### Computed minimum direct gap and effective electron mass for crystals of three elements

Calculations with rev-vdW-DF2, carried out in CP2K, provide the minimum direct gap and effective electron mass of the 12 crystals of three elements listed in the table below. The crystal structures used in these calculations had previously been relaxed with r2SCAN+D3(BJ). Unlike the other columns, the mean atomic mass is not calculated but is determined by the formula alone.

| crystal | structure | mean atomic mass (u) | minimum direct gap (eV) | electron mass (mₑ) |
|---|---|---|---|---|
| TiGeTe6 | C2/m | 110.8 | 0.39 | 0.13 |
| AlB7As8 | Fmm2 | 43.9 | 0.66 | 0.29 |
| AlB7P8 | Fmm2 | 21.9 | 0.74 | 0.30 |
| HfSeS | P2_1/m | 96.5 | 0.94 | 0.74 |
| HfPtS4 | P2/m | 83.6 | 0.98 | 0.42 |
| MoTeSe | P6_3mc | 100.8 | 1.23 | 0.54 |
| Hf2Se3S | P3m1 | 104.3 | 1.28 | 0.50 |
| Mo2TeS3 | Cm | 69.3 | 1.33 | 0.62 |
| AlBN2 | Pmm2 | 16.5 | 2.58 | 0.48 |
| AlB7N8 | Fmm2 | 13.4 | 3.68 | 0.91 |
| Ge2H2O3 | R-3 | 27.9 | 4.63 | 0.91 |
| Si2H2O3 | R-3 | 15.2 | 6.34 | 1.18 |

As a general tendency, rather than a rule, the crystals with a larger effective electron mass are also those with a larger minimum direct gap. Compared with AlBN2, HfSeS has the larger effective electron mass (0.74 mₑ against 0.48 mₑ) and nevertheless the smaller minimum direct gap (0.94 eV against 2.58 eV), contrary to the tendency. The effective electron mass ranges from 0.13 mₑ for TiGeTe6 to 1.18 mₑ for Si2H2O3.